**Table of gap between filled and empty levels and outward shift of the neighbours for point defects in crystals that contain oxygen**

For 12 point defects in crystals that contain oxygen, the gap between filled and empty levels and outward shift of the neighbours were calculated with r2SCAN, using the unnamed code, and the results are collected in the following table.

| crystal | crystal structure | defect | gap between filled and empty levels (eV) | mean outward shift of neighbours (Å) |
|---|---|---|---|---|
| Y2TaNbO8 | C2 | Ta-on-Nb antisite, cell of 48 atoms | 4.209 | 0.004 |
| Mg2ZnO3 | P-3m1 | Mg-on-Zn antisite, cell of 48 atoms | 3.910 | -0.022 |
| Ba2TaBiO6 | R-3 | O vacancy, cell of 39 atoms | 1.764 | -0.080 |
| LaCuO2 | R-3m | O vacancy, −1.5% biaxial strain in the (0001) plane, cell of 27 atoms | 1.687 | -0.268 |
| MnSnO3 | R-3 | Sn-on-Mn antisite, cell of 40 atoms | 1.216 | 0.115 |
| ZrO2 | Pca2_1 | O vacancy (3-fold site), cell of 23 atoms | 1.144 | 0.011 |
| Cd3Cu2Sn3O8 | C2 | Cd-on-Sn antisite (site 1 of 2), cell of 32 atoms | 0.707 | 0.134 |
| MgGaInO4 | R3m | Mg vacancy, cell of 27 atoms | 0.193 | 0.151 |
| Sn3PbO8 | Cmmm | Sn vacancy (site 2 of 2), cell of 23 atoms | 0.000 | 0.037 |
| Na2Cu2TeO6 | C2/m | Na vacancy, cell of 32 atoms | 0.000 | 0.053 |
| Ba2CaWO6 | I4/m | Ca vacancy, cell of 39 atoms | 0.000 | 0.038 |
| MgZnO2 | Cmmm | Mg vacancy, cell of 31 atoms | 0.000 | 0.216 |

The gap between filled and empty levels and the outward shift of the neighbours tend to move in opposite directions: where the gap between filled and empty levels is larger, the outward shift of the neighbours is usually smaller. The Cd-on-Sn antisite in Cd3Cu2Sn3O8 and the Sn vacancy in Sn3PbO8 form an exception: with gap between filled and empty levels values of 0.707 eV and 0.000 eV, the outward shift of the neighbours of the Cd-on-Sn antisite in Cd3Cu2Sn3O8 (0.134 Å) is larger than that of the Sn vacancy in Sn3PbO8 (0.037 Å).